Computed Debye temperature, shear modulus and minimum direct gap of crystals that contain antimony

r2SCAN+rVV10 calculations with VASP were performed for 11 crystals that contain antimony, and the resulting Debye temperature, shear modulus and minimum direct gap are given in the table.

```json
[
  {"crystal": "NbFeSb", "structure": "half-Heusler", "elastic Debye temperature (K)": 415, "shear modulus (GPa)": 91, "minimum direct gap (eV)": 1.419},
  {"crystal": "AlGa2SbP2", "structure": "P3m1", "elastic Debye temperature (K)": 381, "shear modulus (GPa)": 45, "minimum direct gap (eV)": 0.158},
  {"crystal": "TaFeSb", "structure": "half-Heusler", "elastic Debye temperature (K)": 378, "shear modulus (GPa)": 100, "minimum direct gap (eV)": 1.731},
  {"crystal": "RuSb2", "structure": "Pnnm", "elastic Debye temperature (K)": 377, "shear modulus (GPa)": 90, "minimum direct gap (eV)": 0.611},
  {"crystal": "Al3SbAs2", "structure": "I-4m2", "elastic Debye temperature (K)": 359, "shear modulus (GPa)": 39, "minimum direct gap (eV)": 1.575},
  {"crystal": "InBSbP", "structure": "R3m", "elastic Debye temperature (K)": 359, "shear modulus (GPa)": 49, "minimum direct gap (eV)": 0.827},
  {"crystal": "AlGaSbP", "structure": "Pmm2", "elastic Debye temperature (K)": 354, "shear modulus (GPa)": 41, "minimum direct gap (eV)": 0.674},
  {"crystal": "Al2In2SbP3", "structure": "Pm", "elastic Debye temperature (K)": 333, "shear modulus (GPa)": 36, "minimum direct gap (eV)": 0.415},
  {"crystal": "AlSb", "structure": "zinc blende", "elastic Debye temperature (K)": 296, "shear modulus (GPa)": 32, "minimum direct gap (eV)": 2.055},
  {"crystal": "GaSb", "structure": "zinc blende", "elastic Debye temperature (K)": 257, "shear modulus (GPa)": 31, "minimum direct gap (eV)": 0.472},
  {"crystal": "InAlSb2", "structure": "P-4m2", "elastic Debye temperature (K)": 241, "shear modulus (GPa)": 27, "minimum direct gap (eV)": 0.990}
]
```

The upper end of the shear modulus range is occupied by TaFeSb (100 GPa) and the lower end by InAlSb2 (27 GPa). In most cases, the Debye temperature is higher where the shear modulus is higher.

This tendency is not followed by RuSb2 and AlGa2SbP2. Although the shear modulus of RuSb2 is higher (90 GPa against 45 GPa), its Debye temperature of 377 K is lower than the 381 K of AlGa2SbP2. The 6 crystals that contain aluminium show a mean shear modulus of 37 GPa, compared with 72 GPa for the remaining ones.